### Computed values of formation energy and density for crystals of space group P6_3/mmc

Every value in the table below is a calculated one: UPET 0.3.1 was used with PET-OMAD-S to obtain the formation energy and density of 11 crystals of space group P6_3/mmc.

```
crystal   formation energy (eV/atom)  density (g/cm³)
Hf3C2                          -0.78            12.39
MgGaAu2                        -0.45            11.38
GaMo2C                         -0.19             8.73
MgAg3                          -0.17             8.51
NaAuTe                         -0.46             7.35
V2PC                           -0.80             5.58
SrIn2As2                       -0.61             5.57
BaGe                            0.21             3.80
Rb3Sb                          -0.37             3.32
Sc3Al                          -0.28             3.20
NaS                            -0.85             2.11
```

We looked for a connection between formation energy and density in these data but found none that is clear. The density is highest for Hf3C2 (12.39 g/cm³) and lowest for NaS (2.11 g/cm³).